### Shear modulus, Poisson's ratio and density of crystals of space group Imma

Here we have calculated the shear modulus, Poisson's ratio and density for 16 crystals of space group Imma, using MACE-MPA-0 as the method and MACE as the program, and collected the results in a table.

```json
[
  {"crystal": "ZrSnSe4", "shear modulus (GPa)": 14.20, "Poisson's ratio": 0.26, "density (g/cm³)": 5.2},
  {"crystal": "Y2TaBiO7", "shear modulus (GPa)": 77.69, "Poisson's ratio": 0.28, "density (g/cm³)": 7.2},
  {"crystal": "Hf2SiN4", "shear modulus (GPa)": 94.49, "Poisson's ratio": 0.30, "density (g/cm³)": 9.0},
  {"crystal": "TaNbAl4", "shear modulus (GPa)": 69.23, "Poisson's ratio": 0.30, "density (g/cm³)": 6.6},
  {"crystal": "AlCuW", "shear modulus (GPa)": 94.00, "Poisson's ratio": 0.31, "density (g/cm³)": 11.2},
  {"crystal": "AlInCdO4", "shear modulus (GPa)": 56.22, "Poisson's ratio": 0.32, "density (g/cm³)": 6.0},
  {"crystal": "AlNiCu", "shear modulus (GPa)": 51.91, "Poisson's ratio": 0.33, "density (g/cm³)": 6.5},
  {"crystal": "TiVMn", "shear modulus (GPa)": 65.32, "Poisson's ratio": 0.34, "density (g/cm³)": 6.1},
  {"crystal": "HfVMn", "shear modulus (GPa)": 65.78, "Poisson's ratio": 0.34, "density (g/cm³)": 10.4},
  {"crystal": "TiCrAgS4", "shear modulus (GPa)": 25.94, "Poisson's ratio": 0.36, "density (g/cm³)": 4.1},
  {"crystal": "ScPdRu", "shear modulus (GPa)": 43.99, "Poisson's ratio": 0.36, "density (g/cm³)": 8.2},
  {"crystal": "AlCuIr", "shear modulus (GPa)": 57.30, "Poisson's ratio": 0.37, "density (g/cm³)": 10.8},
  {"crystal": "ZrVMn", "shear modulus (GPa)": 47.46, "Poisson's ratio": 0.37, "density (g/cm³)": 7.1},
  {"crystal": "FePdB2", "shear modulus (GPa)": 54.39, "Poisson's ratio": 0.37, "density (g/cm³)": 8.3},
  {"crystal": "MgTiPtO4", "shear modulus (GPa)": 27.45, "Poisson's ratio": 0.37, "density (g/cm³)": 6.5},
  {"crystal": "CuAgO4", "shear modulus (GPa)": 7.19, "Poisson's ratio": 0.40, "density (g/cm³)": 4.6}
]
```

If we sort the table by shear modulus, Hf2SiN4 comes out on top with 94.49 GPa, and CuAgO4 sits at the bottom with 7.19 GPa. The density and the shear modulus generally go up together here: where the density is higher, the shear modulus is usually higher too. We should not expect the rule to hold for every pair. For ScPdRu and TiVMn, the density values are 8.2 g/cm³ and 6.1 g/cm³, so ScPdRu has the higher one, but the shear modulus values are 43.99 GPa and 65.32 GPa, and the shear modulus of ScPdRu is lower. TaNbAl4 and MgTiPtO4 are close in density, at 6.6 g/cm³ and 6.5 g/cm³, but they differ clearly in shear modulus, which is 69.23 GPa for TaNbAl4 and 27.45 GPa for MgTiPtO4.